I calculated the density, volume per atom and formation energy of 17 crystals of two elements with MACE-MPA-0, using MACE, and collect the results in the table below. I obtained the mean atomic mass from the chemical formula alone, not from the calculations.

```
crystal,structure,mean atomic mass (u),density (g/cm³),volume per atom (Å³),formation energy (eV/atom)
La3Al,Cu3Au type,110.93,5.958,30.91,-0.1855
SbO2,Pna2_1,51.25,6.195,13.74,-1.5567
NbNi3,Pmmn,67.25,8.960,12.46,-0.2984
Ni3S4,Fd-3m,43.47,4.757,15.17,-0.3826
NiRu,R-3m,79.88,10.534,12.59,0.1722
Si7Ge5,P3m1,46.65,3.583,21.62,0.0194
Si5Sn3,R3m,62.07,4.013,25.69,0.1411
Li3Mg2,C2/m,13.89,1.109,20.79,-0.0353
Si5C3,Amm2,22.06,2.896,12.65,0.3381
LuNi5,P6/mmm,78.07,9.764,13.28,-0.3464
TaO2,I4_1/a,70.98,9.886,11.92,-2.7620
AgBr,rock salt,93.89,6.224,25.05,-0.4532
SrSi2,I4/mmm,47.93,2.829,28.13,0.0747
RuGe2,I4/mmm,82.11,8.888,15.34,-0.0054
SiO2,P3_221,20.03,2.487,13.37,-2.9727
WMo,Cmme,139.90,14.650,15.86,-0.0060
TiAu,P4/nmm,122.42,12.070,16.84,-0.4337
```

Crystals with a higher density tend to have a higher mean atomic mass as well, although the trend is not strict. An exception is TaO2: its density of 9.886 g/cm³ is higher than that of La3Al (5.958 g/cm³), but its mean atomic mass is lower, 70.98 u compared with 110.93 u. The lower density of La3Al compared with TaO2, despite its heavier atoms, follows from its volume per atom: 30.91 Å³ for La3Al against 11.92 Å³ for TaO2. Of the crystals in the table, 5 contain silicon. Their density averages 3.162 g/cm³, against 8.250 g/cm³ for all others. In this set, the density is highest for WMo and lowest for Li3Mg2, at 14.650 g/cm³ and 1.109 g/cm³ respectively.